Crystals of the WC type: elastic constant C12, shear modulus and density of states near the Fermi level

The following 14 crystals of the WC type were calculated with PBEsol in VASP, and the table gives their elastic constant C12, shear modulus and density of states near the Fermi level.

| crystal | C12 (GPa) | shear modulus (GPa) | DOS within 0.2 eV of the Fermi level (states/eV per atom) |
|---|---|---|---|
| LaY | 19 | 17 | 1.845 |
| SrLa | 21 | 10 | 1.701 |
| LiMg | 33 | 9 | 0.486 |
| ZrSe | 81 | 80 | 0.103 |
| VSe | 81 | 100 | 0.865 |
| HfSe | 88 | 85 | 0.095 |
| AlNi | 113 | 77 | 0.378 |
| CdPt | 124 | 52 | 0.546 |
| MoP | 131 | 146 | 0.386 |
| NiPd | 162 | 64 | 1.947 |
| TiN | 162 | 168 | 0.682 |
| CrC | 191 | 264 | 0.316 |
| MoC | 225 | 259 | 0.207 |
| WB | 265 | 86 | 0.843 |

In general, the elastic constant C12 is higher where the shear modulus is higher. The relation is a tendency, not a rule. VSe and NiPd do not follow this tendency. VSe has the higher shear modulus (100 GPa against 64 GPa), but its elastic constant C12 (81 GPa) is lower than that of NiPd (162 GPa). A similar shear modulus does not imply a similar elastic constant C12: HfSe and WB have shear moduli of 85 GPa and 86 GPa, but elastic constants C12 of 88 GPa and 265 GPa.